For 10 single layers, the ionisation energy, electron affinity and band gap given here were computed at the HSE06@PBE level using GPAW. The geometries were taken from an earlier relaxation performed with r2SCAN+D3(BJ).

```
crystal     ionisation energy (eV)  electron affinity (eV)  band gap (eV)
ZrSn2S6                      7.232                     5.3          1.941
CdGeBr6                      7.750                     5.1          2.610
Zr3Se2S4                     6.643                     4.7          1.921
PtSnS4                       6.699                     4.6          2.057
PtSn2S6                      6.926                     4.6          2.319
ZrHf2Te2S4                   5.978                     4.6          1.374
ZrBrN                        7.053                     3.9          3.149
WMo3S8                       6.080                     3.8          2.282
CdCl2                        8.919                     3.6          5.327
YCl3                         9.358                     2.7          6.639
```

Crystals with a larger band gap tend to have a higher ionisation energy as well, although the trend is not without exceptions. The trend does not hold for PtSn2S6 and ZrSn2S6. Although the band gap of PtSn2S6 is larger (2.319 eV compared with 1.941 eV), its ionisation energy of 6.926 eV is lower than the 7.232 eV of ZrSn2S6. Averaged over the 6 crystals that contain sulfur, the band gap is 1.982 eV. The remaining crystals average 4.431 eV. The band gaps range from 1.374 eV for ZrHf2Te2S4 to 6.639 eV for YCl3.